Data for crystals of 5 elements: calculated formation energy and density

The following data cover 9 crystals of 5 elements. For each, the table gives the formation energy and density, calculated with PBEsol in the unnamed plane-wave code.

| crystal | structure | formation energy (eV/atom) | density (g/cm³) |
|---|---|---|---|
| SrCaZrRuO6 | I-4 | -2.61 | 5.55 |
| ZrSiGeSnO8 | Imm2 | -2.31 | 5.75 |
| Li4TaV2BiO12 | R3 | -2.14 | 5.84 |
| LuYSc8Ga2N12 | C2/m | -1.64 | 5.66 |
| K2Li3TlI3Br3 | Cm | -1.44 | 4.26 |
| Y2Sc2Ga2InN7 | Imm2 | -1.05 | 6.21 |
| AlGa2BAs2N2 | Pm | -0.21 | 5.07 |
| AlGaCu2Rh2Ru2 | P4mm | -0.18 | 10.17 |
| Al2GaTlBAs5 | R3m | -0.03 | 5.33 |

The highest formation energy in the table belongs to Al2GaTlBAs5 (-0.03 eV/atom). The lowest formation energy belongs to SrCaZrRuO6 (-2.61 eV/atom). In this table the density and the formation energy show no clear relation to each other. Of the crystals listed, 3 contain aluminium. Their mean formation energy is -0.14 eV/atom, while that of the others is -1.86 eV/atom.